## A table of ionisation energy and minimum direct gap for films with (0001) faces

What the table holds is the ionisation energy and minimum direct gap of 12 films with (0001) faces, and every value comes from an r2SCAN calculation run in VASP. Just so it's clear where the structures come from, they had been relaxed with PBE beforehand, not with the method used for these values.

```json
[
  {"crystal": "Te(0001)", "crystal structure": "P3_121", "film": "6.0 Å", "ionisation energy (eV)": 5.82, "minimum direct gap (eV)": 1.022},
  {"crystal": "Ge(0001)", "crystal structure": "P6_3/mmc", "film": "13.3 Å, H-capped", "ionisation energy (eV)": 4.51, "minimum direct gap (eV)": 0.408},
  {"crystal": "Lu2O3(0001)", "crystal structure": "P-3m1", "film": "11.5 Å", "ionisation energy (eV)": 6.96, "minimum direct gap (eV)": 4.612},
  {"crystal": "Ge3Cl(0001)", "crystal structure": "–", "film": "10 Å, H-capped, Cl at the surface", "ionisation energy (eV)": 6.08, "minimum direct gap (eV)": 0.229},
  {"crystal": "Al2O3(0001)", "crystal structure": "R-3c", "film": "6.6 Å", "ionisation energy (eV)": 7.23, "minimum direct gap (eV)": 5.720},
  {"crystal": "Ge3H(0001)", "crystal structure": "–", "film": "10 Å, H-capped, H at the surface", "ionisation energy (eV)": 4.53, "minimum direct gap (eV)": 0.375},
  {"crystal": "NaLi2Bi(0001)", "crystal structure": "–", "film": "8 Å, Na at the surface", "ionisation energy (eV)": 1.89, "minimum direct gap (eV)": 0.379},
  {"crystal": "SiGe(0001)", "crystal structure": "R-3m", "film": "19.4 Å, H-capped", "ionisation energy (eV)": 4.72, "minimum direct gap (eV)": 1.207},
  {"crystal": "Rh2O3(0001)", "crystal structure": "R-3c", "film": "9.3 Å", "ionisation energy (eV)": 5.17, "minimum direct gap (eV)": 0.691},
  {"crystal": "AlGaO3(0001)", "crystal structure": "R-3", "film": "17.9 Å", "ionisation energy (eV)": 6.88, "minimum direct gap (eV)": 4.215},
  {"crystal": "Y2O3(0001)", "crystal structure": "P-3m1", "film": "5.9 Å", "ionisation energy (eV)": 6.67, "minimum direct gap (eV)": 4.720},
  {"crystal": "Si2SO3(0001)", "crystal structure": "–", "film": "7 Å, S at the surface", "ionisation energy (eV)": 7.45, "minimum direct gap (eV)": 3.298}
]
```

Nothing in the table has a minimum direct gap above that of Al2O3(0001), 5.720 eV, or below that of Ge3Cl(0001), 0.229 eV. On the whole, ionisation energy and minimum direct gap go up together, in the sense that crystals whose ionisation energy is higher mostly have a larger minimum direct gap. Take Ge3Cl(0001) and Ge(0001), though. The ionisation energy of Ge3Cl(0001) is higher, 6.08 eV to 4.51 eV, but its minimum direct gap, at 0.229 eV, is smaller than the 0.408 eV of Ge(0001). Averaging the minimum direct gap over the 6 crystals that contain oxygen gives 3.876 eV. Over the others it gives 0.603 eV.